Recorded below are the density and minimum direct gap of 8 crystals of two elements. Every value was calculated with revPBE using GPAW 26.7.0.

| crystal | structure | density (g/cm³) | minimum direct gap (eV) |
|---|---|---|---|
| BeO | wurtzite | 2.860 | 7.157 |
| MgF2 | fluorite | 3.212 | 6.821 |
| BaF2 | fluorite | 4.546 | 6.799 |
| ScF3 | ReO3 type | 2.470 | 6.574 |
| ZrO2 | P2_1/c | 5.631 | 3.754 |
| AlAs | wurtzite | 3.529 | 1.690 |
| WO3 | P-42_1m | 6.613 | 1.363 |
| SnC | wurtzite | 6.537 | 0.730 |

WO3 shows the highest density in the table (6.613 g/cm³), ScF3 the lowest (2.470 g/cm³). The minimum direct gap and the density broadly run against each other: crystals whose minimum direct gap is larger mostly have a lower density. The tendency fails for MgF2 relative to ScF3: the minimum direct gap is larger for MgF2 (6.821 eV, as against 6.574 eV), whereas the density is higher (3.212 g/cm³, as against 2.470 g/cm³). A mean density of 3.409 g/cm³ is found for the 3 crystals that contain fluorine, and of 5.034 g/cm³ for the rest.